**Results for films with (001) faces: net spin moment per atom, density of states near the Fermi level and work function**

For 9 films with (001) faces we compute the net spin moment per atom, density of states near the Fermi level and work function with r2SCAN in the unnamed plane-wave code. The table gives the values. A relaxation with PBEsol precedes these calculations and fixes the structures.

| crystal | crystal structure | film | net moment per atom (μB) | DOS within 0.2 eV of the Fermi level (states/eV per atom) | work function (eV) |
|---|---|---|---|---|---|
| SrCaVO4(001) | – | 13 Å, Ca at the surface | 0.140 | 0.41 | 2.77 |
| Sr2VO4(001) | – | 13 Å, Sr at the surface | 0.141 | 0.33 | 2.02 |
| AlGaCo(001) | – | 8 Å, Ga at the surface | 0.432 | 0.29 | 4.26 |
| CoCu3(001) | C2/c | 7.0 Å | 0.461 | 0.46 | 4.54 |
| Ni4Pd2Pt3(001) | – | 12 Å, Pd at the surface | 0.575 | 1.09 | 4.83 |
| Co2Cu(001) | P2/m | 18.2 Å | 1.227 | 0.66 | 4.94 |
| Fe2Si(001) | I4/mmm | 4.4 Å | 1.603 | 0.68 | 4.55 |
| Co(001) | fcc | 13.9 Å | 1.833 | 0.67 | 4.39 |
| FeCo2(001) | – | 8 Å, Fe at the surface | 2.102 | 0.82 | 5.03 |

- The largest value of the net spin moment per atom belongs to FeCo2(001) (2.102 μB) and the smallest to SrCaVO4(001) (0.140 μB).
- Crystals with a larger net spin moment per atom mostly have a larger work function as well.
- Co(001) departs from this tendency. Its net spin moment per atom is larger than that of Ni4Pd2Pt3(001) (1.833 μB against 0.575 μB), but its work function is smaller (4.39 eV against 4.83 eV).